Results for films with (11-20) faces that contain platinum: mean nearest-neighbour distance and surface energy

For this part of the work we calculated the mean nearest-neighbour distance and surface energy of 8 films with (11-20) faces that contain platinum, using PET-OMAD-S as implemented in UPET, and the results are collected in the table below.

```
crystal         crystal structure   film  mean nearest-neighbour distance (Å)  surface energy (J/m²)
PtIr(11-20)                  R-3m  8.2 Å                                2.623                   2.61
PtRh(11-20)                  R-3m  9.5 Å                                2.629                   2.41
CuPt(11-20)                  R-3m  8.2 Å                                2.560                   2.17
Al4CuPt(11-20)               R-3m  8.2 Å                                2.463                   1.43
SrPtAs(11-20)            P6_3/mmc  8.6 Å                                2.645                   0.98
AuPtSn2(11-20)              P-3m1  6.4 Å                                2.686                   0.95
AgPtBi2(11-20)              P-3m1  8.9 Å                                2.753                   0.72
PdPtTe2(11-20)              P-3m1  4.2 Å                                2.653                   0.53
```

There is a general tendency for the surface energy to be lower where the mean nearest-neighbour distance is larger, even if not every crystal follows it. Against this trend, PtIr(11-20) combines a larger mean nearest-neighbour distance than Al4CuPt(11-20) (2.623 Å versus 2.463 Å) with a surface energy that is higher (2.61 J/m² versus 1.43 J/m²). The largest mean nearest-neighbour distance in the table belongs to AgPtBi2(11-20) (2.753 Å), and the smallest to Al4CuPt(11-20) (2.463 Å).